# Crystals of space group Cm that contain sulfur and their volume per atom and minimum direct gap

For this table we took 8 crystals of space group Cm that contain sulfur and ran r2SCAN calculations in VASP to get their volume per atom and minimum direct gap. Mean atomic mass was taken straight from the formula rather than from the calculations.

```
crystal,volume per atom (Å³),mean atomic mass (u),minimum direct gap (eV)
ZnCd5Se5S,27.223,87.86,1.1
Zn5SeS4,20.141,53.41,2.4
CaMg2CdS4,25.323,41.17,3.1
Zn4Hg4Se3S5,23.848,91.32,0.7
Ge2SnS3,22.991,60.02,0.5
Na2HgSnSe3S,27.286,79.28,1.1
Cd7Te5SeS,32.700,109.71,0.9
Al3GaS6,18.852,34.30,2.2
```

On the whole, mean atomic mass and volume per atom moved together here. Where the mean atomic mass was higher, the volume per atom was mostly larger. Take Zn4Hg4Se3S5 and Na2HgSnSe3S. Zn4Hg4Se3S5 had a higher mean atomic mass (91.32 u vs. 79.28 u) but a smaller volume per atom (23.848 Å³ vs. 27.286 Å³), which went against the trend. Of all the crystals, Cd7Te5SeS had the largest volume per atom, 32.700 Å³, and Al3GaS6 had the smallest volume per atom, 18.852 Å³.